**Calculated minimum optical phonon frequency and density of crystals of space group Pmm2 that contain arsenic**

This section turns to 10 crystals of space group Pmm2 that contain arsenic, whose minimum optical phonon frequency and density were computed with MACE-MPA-0 as implemented in MACE 0.3.16 and are listed in the table that follows.

| crystal | min. optical phonon at Γ (cm⁻¹) | density (g/cm³) |
|---|---|---|
| Al4As3P | 91.2 | 3.3 |
| Ga4As3P | 73.5 | 4.8 |
| Al4SbAs2P | 70.7 | 3.6 |
| InBSbAs | 60.5 | 5.9 |
| AlGaIn2As4 | 52.0 | 4.9 |
| In4As3P | 50.7 | 5.1 |
| Al3SbAsP3 | 44.7 | 3.3 |
| TaZn2SbAs4 | 40.5 | 6.0 |
| Mo2AsN | 39.3 | 8.9 |
| Zn3Pd3As2 | -28.4 | 8.8 |

Within this set, Al4As3P has the highest minimum optical phonon frequency, at 91.2 cm⁻¹, whereas Zn3Pd3As2 has the lowest minimum optical phonon frequency, at -28.4 cm⁻¹. The density and the minimum optical phonon frequency tend to run in opposite directions here: a higher density usually goes together with a lower minimum optical phonon frequency. The comparison between InBSbAs and Al3SbAsP3 does not fit this picture. The density of InBSbAs is 5.9 g/cm³, higher than the 3.3 g/cm³ of Al3SbAsP3, but the minimum optical phonon frequency of InBSbAs is higher, at 60.5 cm⁻¹ compared with 44.7 cm⁻¹. Although the density of Mo2AsN (8.9 g/cm³) is almost identical to that of Zn3Pd3As2 (8.8 g/cm³), the two differ markedly in minimum optical phonon frequency, with 39.3 cm⁻¹ against -28.4 cm⁻¹. It should be borne in mind that the negative phonon frequencies in the table are imaginary frequencies, and that each of them indicates that the structure, as given, is not a stable one.